## Elastic constant C12 and lattice parameter a across crystals with the Heusler structure

Here you will find 11 crystals with the Heusler structure, each with its elastic constant C12 and lattice parameter a as calculated in MACE at the MACE-MPA-0 level.

```json
[
  {"crystal": "Co2NiGe", "C12 (GPa)": 222.0, "a (Å)": 5.6552},
  {"crystal": "AlNi2W", "C12 (GPa)": 194.6, "a (Å)": 5.9055},
  {"crystal": "CrGaCo2", "C12 (GPa)": 158.5, "a (Å)": 5.7258},
  {"crystal": "TiCo2Sn", "C12 (GPa)": 151.9, "a (Å)": 6.0564},
  {"crystal": "Ni2AgGe", "C12 (GPa)": 143.9, "a (Å)": 5.9799},
  {"crystal": "Ni2AuSb", "C12 (GPa)": 134.9, "a (Å)": 6.2299},
  {"crystal": "LiPd2Sn", "C12 (GPa)": 87.7, "a (Å)": 6.3483},
  {"crystal": "CoAg2Bi", "C12 (GPa)": 82.7, "a (Å)": 6.7814},
  {"crystal": "LiGa2Au", "C12 (GPa)": 61.8, "a (Å)": 6.4157},
  {"crystal": "Li2TmIn", "C12 (GPa)": 40.6, "a (Å)": 6.8069},
  {"crystal": "Ca2LiIn", "C12 (GPa)": 17.9, "a (Å)": 7.7635}
]
```

Crystals with a larger lattice parameter a mostly have a lower elastic constant C12. AlNi2W does not fit this tendency. Its lattice parameter a is larger than that of CrGaCo2 (5.9055 Å against 5.7258 Å), yet its elastic constant C12 is higher (194.6 GPa against 158.5 GPa). The highest elastic constant C12 belongs to Co2NiGe, and the lowest to Ca2LiIn. For the 4 crystals that contain lithium, the mean elastic constant C12 is 52.0 GPa, while the other crystals average 155.5 GPa.